**Crystals of space group C2/m: maximum zone-centre phonon frequency without LO shift, minimum direct gap and transverse speed of sound**

Below are the maximum zone-centre phonon frequency without LO shift, minimum direct gap and transverse speed of sound of 16 crystals of space group C2/m. They were calculated, not measured. The method was r2SCAN, and the program was the unnamed code. Not every crystal listed has necessarily been made. Some exist only on paper. Calculations of this kind cannot decide the question.

| crystal | max. phonon at Γ, no LO shift (cm⁻¹) | minimum direct gap (eV) | transverse speed of sound (km/s) |
|---|---|---|---|
| CdPb5S6 | 247.57 | 1.2 | 2.0 |
| InAu7O4 | 581.30 | 0.9 | 0.6 |
| Cs2CuAuO2 | 607.71 | 1.4 | 1.1 |
| Rb2CuAuO2 | 609.19 | 1.3 | 1.2 |
| Tl2CuAuO2 | 622.27 | 1.4 | 0.8 |
| Mg2CdHg3O6 | 669.99 | 2.0 | 1.7 |
| Mg2ZnHg3O6 | 674.07 | 2.1 | 1.8 |
| BaMg2Hg3O6 | 677.12 | 2.5 | 1.9 |
| ScIn2Cu3O6 | 677.62 | 1.4 | 2.6 |
| ZnSnO3 | 690.24 | 1.6 | 2.8 |
| GeSn3O8 | 783.67 | 1.8 | 4.0 |
| TiO2 | 851.04 | 3.4 | 4.3 |
| Li3Ag5O4 | 864.16 | 1.1 | 1.4 |
| MgNb2O6 | 870.70 | 4.4 | 3.3 |
| MgTa2O6 | 872.86 | 5.0 | 2.7 |
| Si3GeO8 | 930.95 | 4.9 | 6.5 |

Sorted by transverse speed of sound, the table starts with InAu7O4 at 0.6 km/s. It ends with Si3GeO8 at 6.5 km/s. Where the maximum zone-centre phonon frequency without LO shift is higher, the transverse speed of sound is mostly higher too.

Compare Tl2CuAuO2 with CdPb5S6. Tl2CuAuO2 has the higher maximum zone-centre phonon frequency without LO shift of the two, 622.27 cm⁻¹ against 247.57 cm⁻¹. Its transverse speed of sound is still lower, 0.8 km/s against 2.0 km/s. This pair is an exception. A further exception involves Li3Ag5O4 and ScIn2Cu3O6. The maximum zone-centre phonon frequency without LO shift is 864.16 cm⁻¹ for Li3Ag5O4 and 677.62 cm⁻¹ for ScIn2Cu3O6. So Li3Ag5O4 has the higher maximum zone-centre phonon frequency without LO shift. Its transverse speed of sound of 1.4 km/s is nevertheless lower than the 2.6 km/s of ScIn2Cu3O6. TiO2 and Li3Ag5O4 have nearly the same maximum zone-centre phonon frequency without LO shift, 851.04 cm⁻¹ and 864.16 cm⁻¹. Their transverse speeds of sound differ clearly, 4.3 km/s against 1.4 km/s. Taken together, the 4 crystals that contain gold average 0.9 km/s in transverse speed of sound. The remaining crystals average 2.9 km/s.